Calculated density of states near the Fermi level, mean nearest-neighbour distance and formation energy of crystals that contain nickel

For 9 crystals that contain nickel, the density of states near the Fermi level, mean nearest-neighbour distance and formation energy were calculated with TPSS using VASP 6.6.1. The results are given below. Unlike the other columns, the mean atomic mass follows directly from the formula.

| crystal | DOS within 0.2 eV of the Fermi level (states/eV per atom) | mean atomic mass (u) | mean nearest-neighbour distance (Å) | formation energy (eV/atom) |
|---|---|---|---|---|
| NiRu2 (P-62m) | 1.2 | 87 | 2.5770 | 0.118 |
| NiMo3 (Cu3Au type) | 0.8 | 87 | 2.7259 | 0.115 |
| NiRu5 (P-6m2) | 1.0 | 94 | 2.5927 | 0.053 |
| Ni2SeS (R-3m) | 0.6 | 57 | 2.3756 | -0.151 |
| MnNi2Sn (Heusler) | 0.6 | 73 | 2.5924 | -0.226 |
| Ni3S2 (R32) | 0.4 | 48 | 2.2487 | -0.292 |
| CoNiSi2 (P4/mmm) | 0.5 | 43 | 2.3941 | -0.437 |
| NiPd3Si2Ge2 (Pm) | 0.3 | 72 | 2.4180 | -0.443 |
| NiPd5Ge3 (Amm2) | 0.2 | 90 | 2.4758 | -0.532 |

The density of states near the Fermi level is mostly higher where the formation energy is higher, though not in every case. The tendency does not hold for NiMo3 and NiRu5. The formation energy of NiMo3 is higher, 0.115 eV/atom against 0.053 eV/atom, but its density of states near the Fermi level, 0.8 states/eV per atom, is lower than that of NiRu5, 1.0 states/eV per atom. The highest density of states near the Fermi level in the table belongs to NiRu2, at 1.2 states/eV per atom. The lowest density of states near the Fermi level belongs to NiPd5Ge3, at 0.2 states/eV per atom.